Crystals that contain oxygen: Debye temperature, elastic constant C44, elastic constant C12 and effective hole mass

Calculated values (PBEsol, the unnamed code) of the Debye temperature, elastic constant C44, elastic constant C12 and effective hole mass are listed for 12 crystals that contain oxygen.

| crystal | elastic Debye temperature (K) | C44 (GPa) | C12 (GPa) | hole mass (mₑ) |
|---|---|---|---|---|
| YV2InO8 (I-4) | 453 | 41.3 | 137.3 | 2.27 |
| ScInCdO4 (R3m) | 351 | 26.3 | 139.0 | 2.11 |
| ScZrTaO6 (P4_2nm) | 566 | 93.1 | 183.2 | 2.05 |
| MgTiZnSnO6 (R3) | 506 | 44.5 | 136.8 | 1.47 |
| ScAlBi2O6 (P-6m2) | 367 | 82.1 | 134.9 | 1.42 |
| Ga2O3 (R-3c) | 603 | 81.7 | 176.4 | 1.35 |
| Rb2IBrO6 (R3m) | 230 | 15.2 | 13.6 | 1.32 |
| La2TiPbO6 (R-3) | 330 | 32.1 | 108.6 | 0.83 |
| BiVO4 (P4/nbm) | 369 | 53.3 | 93.8 | 0.43 |
| CaHgSO (P6_3mc) | 227 | 14.8 | 55.8 | 0.38 |
| Cs2Pb2O3 (R-3m) | 164 | 7.6 | 16.7 | 0.28 |
| CaGaAsO (P6_3mc) | 363 | 30.7 | 51.5 | 0.21 |

In most cases, the crystal with the higher elastic constant C12 also has the larger effective hole mass. An exception: the elastic constant C12 of CaHgSO is higher than that of Rb2IBrO6 (55.8 GPa against 13.6 GPa), but its effective hole mass is smaller (0.38 mₑ against 1.32 mₑ). YV2InO8 and ScAlBi2O6: elastic constant C12 137.3 GPa and 134.9 GPa, effective hole mass 2.27 mₑ and 1.42 mₑ. Almost equal in the one, clearly apart in the other. Of all entries, YV2InO8 has the largest effective hole mass and CaGaAsO the smallest: 2.27 mₑ and 0.21 mₑ.